Table of gap between filled and empty levels, defect formation energy and maximum shift of a host atom for point defects in crystals that contain bromine

The following gap between filled and empty levels, defect formation energy and maximum shift of a host atom of 10 point defects in crystals that contain bromine were calculated with VASP 6.6.1 at the r2SCAN level.

```
crystal    crystal structure                               defect  gap between filled and empty levels (eV)  defect formation energy (eV)  max. shift of a host atom (Å)
BaBr2                   Pnma    Ba interstitial, cell of 25 atoms                                       0.2                         10.93                            1.4
CaBr2                      –  Br vacancy, sheet, cell of 35 atoms                                       1.4                          4.46                            0.1
Na6BrClO2              Fm-3m  Br-on-Cl antisite, cell of 40 atoms                                       2.7                          0.20                            0.0
K4Br2O                I4/mmm          O vacancy, cell of 34 atoms                                       0.3                          5.04                            0.4
Cs2SnI5Br               I4mm         Cs vacancy, cell of 35 atoms                                       0.0                          4.76                            0.2
SrHBr                 P4/nmm         Br vacancy, cell of 23 atoms                                       0.6                          4.38                            0.1
Cs2BrCl               P4/mmm  Cl-on-Br antisite, cell of 32 atoms                                       5.4                         -0.25                            0.0
AgBr               rock salt    Ag interstitial, cell of 33 atoms                                       0.0                          1.91                            0.3
LiBr                wurtzite    Br interstitial, cell of 37 atoms                                       1.0                          5.14                            1.4
KBr                CsCl type          K vacancy, cell of 31 atoms                                       0.0                          4.55                            0.2
```

The defect formation energies span -0.25 eV (the Cl-on-Br antisite in Cs2BrCl) to 10.93 eV (the Ba interstitial in BaBr2). As a rule, though not strictly, maximum shifts of a host atom and defect formation energies rise together in this table. The Ag interstitial in AgBr and the Br vacancy in CaBr2 go against this tendency: the Ag interstitial in AgBr has the larger maximum shift of a host atom (0.3 Å against 0.1 Å), yet its defect formation energy is lower (1.91 eV against 4.46 eV).